**Computed maximum zone-centre phonon frequency without LO shift, mean nearest-neighbour distance and bulk modulus for crystals that contain nickel**

For 12 crystals that contain nickel, we calculated the maximum zone-centre phonon frequency without LO shift, mean nearest-neighbour distance and bulk modulus with PET-OMat-S, using UPET 0.3.1. The results are collected in the table below.

```
crystal,structure,"max. phonon at Γ, no LO shift (cm⁻¹)",mean nearest-neighbour distance (Å),bulk modulus (GPa)
Sr3Zr3Co2Ni2,Cm,235.8,2.616,40
MnZnNiO4,Imma,640.4,1.952,155
NiAgPdSn,Amm2,205.4,2.682,121
Mn2FeCoNi12,Pmmm,281.3,2.482,175
NiCu2Ag3Sn2,Amm2,182.0,2.738,89
AlNiPtAs,Pmn2_1,310.6,2.461,131
Ni5Ir3Si6Ge2,Pm,436.0,2.349,168
Fe2Ni3PdPt2,Pmm2,243.8,2.590,114
Fe3Ni4Pd2Pt3,Pmm2,253.4,2.574,80
Al2NiCu5,R-3m,298.6,2.496,141
CoNi2PdB4,Pm,761.5,1.964,250
Mn4CoNi2Pt,P4mm,275.0,2.534,160
```

Among these crystals, CoNi2PdB4 has the highest maximum zone-centre phonon frequency without LO shift, 761.5 cm⁻¹, and NiCu2Ag3Sn2 the lowest, 182.0 cm⁻¹. In general, the maximum zone-centre phonon frequency without LO shift is lower where the mean nearest-neighbour distance is larger, with some exceptions. An example that departs from the trend is Al2NiCu5. Its mean nearest-neighbour distance of 2.496 Å lies above the 2.482 Å of Mn2FeCoNi12, yet its maximum zone-centre phonon frequency without LO shift is higher: 298.6 cm⁻¹ against 281.3 cm⁻¹.